The table lists the volume per atom, minimum direct gap and density of 9 crystals of space group I-42d, calculated with AM05 in VASP 6.6.1. The mean atomic mass column reflects the formula of each crystal, not a computed value.

```
crystal,volume per atom (Å³),minimum direct gap (eV),mean atomic mass (u),density (g/cm³)
AlAgTe2,30.2,1.1,98,5.4
SnSe2,33.4,1.4,92,4.6
KGaTe2,36.7,1.4,91,4.1
LiAlTe2,30.1,2.4,72,4.0
AgGaS2,21.1,1.0,60,4.8
GaCuS2,18.4,0.9,49,4.5
AlCuS2,18.2,1.8,39,3.5
MgSiP2,20.8,1.2,29,2.3
LiAlS2,19.9,3.5,25,2.0
```

The volume per atom and the mean atomic mass mostly increase together across the table. The trend fails for KGaTe2 against AlAgTe2: KGaTe2 leads in volume per atom (36.7 Å³ against 30.2 Å³), but its mean atomic mass is lower (91 u against 98 u). Averaged over the 4 crystals that contain sulfur, the volume per atom is 19.4 Å³. The other crystals average 30.2 Å³.